The following table holds 14 crystals of three elements together with their density, effective electron mass, minimum direct gap and volume per atom, all calculated by me with PBEsol+D3(BJ)-ATM in the unnamed plane-wave code.

| crystal | structure | density (g/cm³) | electron mass (mₑ) | minimum direct gap (eV) | volume per atom (Å³) |
|---|---|---|---|---|---|
| SiCO4 | Cmmm | 3.922 | 0.456 | 2.3 | 7.346 |
| YAlO3 | cubic perovskite | 5.565 | 0.441 | 3.4 | 9.780 |
| YAlO3 | I4/mcm | 5.537 | 0.619 | 3.6 | 9.829 |
| YAlO3 | Imma | 5.492 | 0.772 | 4.4 | 9.911 |
| CuScO2 | R-3m | 4.740 | 0.621 | 2.2 | 12.304 |
| ZrGeO4 | I-4m2 | 5.124 | 0.598 | 3.5 | 12.306 |
| BaTiO3 | Amm2 | 6.253 | 0.634 | 2.2 | 12.384 |
| ZrTiO4 | I-4m2 | 4.462 | 0.710 | 2.6 | 12.596 |
| GeSiC2 | P-6m2 | 3.730 | 0.348 | 1.5 | 13.882 |
| Al3AsP2 | P3m1 | 2.904 | 0.313 | 2.4 | 20.758 |
| Al2AsP | P3m1 | 3.141 | 0.351 | 1.9 | 21.125 |
| GaInS2 | P-6m2 | 4.564 | 0.154 | 1.1 | 22.617 |
| CaMg2Sb2 | P-3m1 | 4.146 | 0.296 | 1.4 | 26.609 |
| CaMg2Bi2 | P-3m1 | 5.970 | 0.281 | 0.7 | 28.186 |

The volume per atom and the minimum direct gap tend to move in opposite directions: where the volume per atom is larger, the minimum direct gap is mostly smaller. The tendency does not hold for ZrGeO4 and SiCO4: although the volume per atom of ZrGeO4 (12.306 Å³) is larger than that of SiCO4 (7.346 Å³), the minimum direct gap of ZrGeO4 (3.5 eV) is larger than that of SiCO4 (2.3 eV).